## Calculated Fermi velocity and density of states near the Fermi level for crystals of three elements

The table lists 8 crystals of three elements with their Fermi velocity and density of states near the Fermi level. All values were calculated with vdW-DF-C09 in SIESTA 5.4.2. The structures used here come from an earlier relaxation with PBEsol.

| crystal | structure | mean Fermi velocity (×10⁵ m/s) | DOS within 0.2 eV of the Fermi level (states/eV per atom) |
|---|---|---|---|
| MnFeNi | P3m1 | 2.83 | 1.261 |
| LiCdO2 | R-3m | 1.96 | 1.109 |
| Nb2MnFe | P4/mmm | 3.32 | 0.794 |
| CoNiCu2 | P4mm | 3.32 | 0.721 |
| Al2CoAg | P4/mmm | 4.99 | 0.449 |
| TaWC2 | R-3m | 7.52 | 0.370 |
| ZrWC2 | R-3m | 6.02 | 0.283 |
| HfTaC2 | P4/mmm | 8.03 | 0.265 |

The density of states near the Fermi level reaches its maximum for MnFeNi and its minimum for HfTaC2. The two values are 1.261 states/eV per atom and 0.265 states/eV per atom. On the whole, the density of states near the Fermi level is lower where the Fermi velocity is higher. This is a tendency, not a law.

Compare MnFeNi and LiCdO2. The Fermi velocity of MnFeNi is higher, at 2.83 ×10⁵ m/s against 1.96 ×10⁵ m/s. Yet its density of states near the Fermi level is higher: 1.261 states/eV per atom against 1.109 states/eV per atom. On average, the density of states near the Fermi level is 0.306 states/eV per atom for the 3 crystals that contain carbon, and 0.867 states/eV per atom for the rest.